I ran PBE calculations in VASP on 19 crystals that contain silicon to get their minimum direct gap and effective electron mass. The table gives the results. I did not calculate the mean atomic mass. It comes from the chemical formula alone.

| crystal | minimum direct gap (eV) | mean atomic mass (u) | electron mass (mₑ) |
|---|---|---|---|
| Mg2SiSnAs4 (C2) | 0.8 | 62 | 0.082 |
| Si2GeSn3N8 (C2) | 1.0 | 43 | 0.195 |
| SiGe2SnO8 (P-1) | 1.5 | 35 | 0.238 |
| Si6Ge (R3m) | 1.2 | 34 | 0.291 |
| ZnSiO3 (R-3) | 3.8 | 28 | 0.326 |
| AlInSiGeO7 (P1) | 2.9 | 32 | 0.351 |
| CdSi2PbO7 (C2) | 1.3 | 44 | 0.363 |
| Al2Ga2SiO8 (C2/m) | 3.2 | 27 | 0.369 |
| SiGeSnO6 (Cc) | 2.5 | 35 | 0.392 |
| Si2As2O (Cmc2_1) | 1.4 | 44 | 0.429 |
| Hf3Si3N8 (R-3m) | 1.9 | 52 | 0.498 |
| Na2Si2O5 (Ccc2) | 4.5 | 20 | 0.506 |
| SnSiO4 (Fmmm) | 2.2 | 35 | 0.510 |
| SnSiO4 (P-6m2) | 2.6 | 35 | 0.530 |
| Hf2Si3C5 (P3m1) | 1.2 | 50 | 0.600 |
| KAgSiF6 (F-43m) | 3.3 | 32 | 0.607 |
| ZrSi2GeO8 (P2/m) | 1.4 | 29 | 0.670 |
| Si3Ge2O10 (C2) | 4.4 | 26 | 0.682 |
| TiNiSi (half-Heusler) | 1.3 | 45 | 0.886 |

Of all entries, Na2Si2O5 comes out with the largest minimum direct gap (4.5 eV), while Mg2SiSnAs4 has the smallest (0.8 eV). I see the minimum direct gap and the mean atomic mass moving in opposite directions in most cases: a crystal with a larger minimum direct gap usually has a lower mean atomic mass. An exception I find is Hf3Si3N8, whose minimum direct gap (1.9 eV) is larger than that of Si6Ge (1.2 eV) while its mean atomic mass (52 u) is higher than that of Si6Ge (34 u). SnSiO4 (P-6m2) and ZrSi2GeO8 are another exception: SnSiO4 (P-6m2) has the larger minimum direct gap (2.6 eV against 1.4 eV), yet its mean atomic mass is higher (35 u against 29 u). Averaged over the 12 crystals that contain oxygen, the minimum direct gap is 2.6 eV. For the rest it is 1.5 eV.